Record of mean nearest-neighbour distance and surface energy for films with (11-20) faces

Calculated values of mean nearest-neighbour distance and surface energy for 10 films with (11-20) faces are given below. All runs used PET-MAD-S 1.6 in UPET 0.3.1.

| crystal | crystal structure | film | mean nearest-neighbour distance (Å) | surface energy (J/m²) |
|---|---|---|---|---|
| InBAsN(11-20) | R3m | 6.9 Å | 1.78 | 0.845 |
| AlGaO3(11-20) | R-3 | 7.3 Å | 1.84 | 1.883 |
| HfSiC2(11-20) | P6_3mc | 5.0 Å | 1.90 | 1.826 |
| MgB2(11-20) | P6/mmm | 7.7 Å | 1.91 | 2.502 |
| ZrTiN2(11-20) | R-3m | 9.3 Å | 2.10 | 2.873 |
| GaBSbAs(11-20) | R3m | 5.8 Å | 2.18 | 0.840 |
| PtAs(11-20) | NiAs type | 3.9 Å | 2.50 | 0.392 |
| AuPd2Sn2(11-20) | P3m1 | 6.7 Å | 2.69 | 0.900 |
| AgAu2(11-20) | P-3m1 | 5.8 Å | 2.76 | 1.060 |
| Sc2In(11-20) | P6_3/mmc | 5.1 Å | 2.99 | 1.166 |

Sc2In(11-20) came out with the largest mean nearest-neighbour distance (2.99 Å), while InBAsN(11-20) had the smallest mean nearest-neighbour distance (1.78 Å). Comparing the surface energy with the mean nearest-neighbour distance gave no clear pattern for this set.